Table of volume per atom and density for crystals of space group I-4m2

We calculated the volume per atom and density of 11 crystals of space group I-4m2 with WC in SIESTA. The table collects the results. The mean atomic mass follows from the formula and is not a calculated result.

| crystal | volume per atom (Å³) | mean atomic mass (u) | density (g/cm³) |
|---|---|---|---|
| AlGa2As3 | 23.1 | 65 | 4.68 |
| Au4GePb | 20.4 | 178 | 14.48 |
| Ga2AgAsS2 | 22.1 | 64 | 4.85 |
| InNiAu2 | 16.3 | 142 | 14.41 |
| GeSb2Te2Se2 | 29.1 | 104 | 5.95 |
| CaGaCuP2 | 17.8 | 47 | 4.40 |
| MgZn2S3 | 20.7 | 42 | 3.35 |
| BaGaCuP2 | 19.9 | 67 | 5.54 |
| CaMgHN | 13.2 | 20 | 2.49 |
| SrGaCuP2 | 18.8 | 57 | 4.98 |
| GeSb2Te4 | 31.1 | 118 | 6.31 |

A higher density mostly goes with a higher mean atomic mass. Against this tendency, SrGaCuP2 has a higher density than AlGa2As3 (4.98 g/cm³ and 4.68 g/cm³) and still a lower mean atomic mass (57 u and 65 u).

AlGa2As3 is less dense than SrGaCuP2 despite its heavier atoms because they take up more room, 23.1 Å³ per atom against 18.8 Å³. In the table, the highest density belongs to Au4GePb (14.48 g/cm³) and the lowest density to CaMgHN (2.49 g/cm³). Going down the group in CaGaCuP2 4.40 g/cm³, SrGaCuP2 4.98 g/cm³, BaGaCuP2 5.54 g/cm³, with only one element replaced, the density increases throughout.